For 10 crystals of space group Fm-3m that contain bromine, elastic constant C44, lattice parameter a and elastic constant C11 were computed using PBE in VASP 6.6.1, and the results are collected below. Whether each crystal can actually be made is not settled by these calculations. Some are only on paper.

```
crystal,C44 (GPa),a (Å),C11 (GPa)
Cs2AgSbBr6,7.15,11.3667,32.45
Cs2SnBr6,4.92,11.2504,11.77
Cs2CaZnBr6,11.49,11.1278,35.62
Rb2TeBr6,5.27,11.0942,13.83
Rb2CaZnBr6,9.65,11.0357,37.67
Rb2SnBr6,6.01,10.9992,13.68
Cs2AlAgBr6,10.22,10.9322,25.58
Rb2SeBr6,5.88,10.8555,14.62
Rb2PtBr6,6.15,10.7506,15.18
K2ReBr6,6.12,10.6468,15.99
```

Here the elastic constant C11 gives no useful hint about the lattice parameter a. The lattice parameter a ranges from 10.6468 Å for K2ReBr6 to 11.3667 Å for Cs2AgSbBr6. The 4 crystals that contain caesium have a mean lattice parameter a of 11.1693 Å. The others average 10.8970 Å.